**Density of states near the Fermi level, distance to the site's neighbours and change in volume per atom for a set of point defects in crystals that contain silicon**

Calculations with r2SCAN in the unnamed plane-wave code provide the density of states near the Fermi level, distance to the site's neighbours and change in volume per atom of the 10 point defects in crystals that contain silicon shown in the table below.

```
crystal    crystal structure                      defect  DOS within 0.4 eV of the Fermi level (states/eV per atom)  mean distance to neighbours (Å)  change in volume (%)
Hf5Si3              P6_3/mcm  Sn-doped, cell of 48 atoms                                                        0.5                             2.96                   1.1
YSi3                  I4/mmm                      25% Hf                                                        0.4                             2.91                  -3.2
Ti3Ta2Si3               Ama2  Al-doped, cell of 32 atoms                                                        0.7                             2.76                   0.7
Ta2Si                 I4/mcm                    12.5% Sn                                                        0.6                             2.72                   2.6
MoSi2                 I4/mmm  Ge-doped, cell of 27 atoms                                                        0.1                             2.64                   0.7
Pt2Si3              P6_3/mmc  Zn-doped, cell of 30 atoms                                                        0.3                             2.57                   0.3
W2MoSi6                 Fmmm  Cr-doped, cell of 27 atoms                                                        0.1                             2.57                  -1.3
CoNi3Si8                Cmmm                    12.5% Ge                                                        0.2                             2.56                   2.2
Si2Ge3C                 Imm2                    16.7% Bi                                                        0.2                             2.52                   7.4
Ni2SiGe               P2_1/m                      25% Co                                                        0.3                             2.51                  -1.1
```

Of the crystals listed, Si2Ge3C with 16.7% Bi has the largest change in volume per atom, at 7.4 %, and YSi3 with 25% Hf the smallest change in volume per atom, at -3.2 %. In these data, knowledge of the change in volume per atom gives little indication of the distance to the site's neighbours.